All of the numbers in the following table come from calculations with SevenNet-0, run in SevenNet. They give the lattice parameter a and elastic constant C13 of 13 crystals of space group P-6 that contain germanium.

```
crystal       a (Å)  C13 (GPa)
Co3W3Si2Ge   6.0579     229.40
Ge3Sn3N8     8.5690      66.76
Hf3Co3SiGe2  6.3588     146.62
Pd6Si2Ge     6.5065     140.85
Co3Pd3Si2Ge  6.0091     161.26
Ti3Ir3Si2Ge  6.4094     170.01
Ti3Co3SiGe2  6.1094     152.15
Ti3V3Si2Ge   6.7791     132.74
Ti3Pt3Si2Ge  6.4684     143.46
Hf3Ge3N8     8.5831      95.67
Ta3Co3SiGe2  6.1732     168.36
Zr3Co3SiGe2  6.3897     136.63
Ti3Co3Si2Ge  6.0907     145.33
```

As a rule of thumb for this table, a larger lattice parameter a mostly comes with a lower elastic constant C13, even if not every pair of crystals follows it. An exception can be found in Ti3Ir3Si2Ge and Ti3Co3Si2Ge. With 6.4094 Å, Ti3Ir3Si2Ge has a larger lattice parameter a than Ti3Co3Si2Ge with 6.0907 Å, yet its elastic constant C13 (170.01 GPa) is higher than the elastic constant C13 of Ti3Co3Si2Ge (145.33 GPa).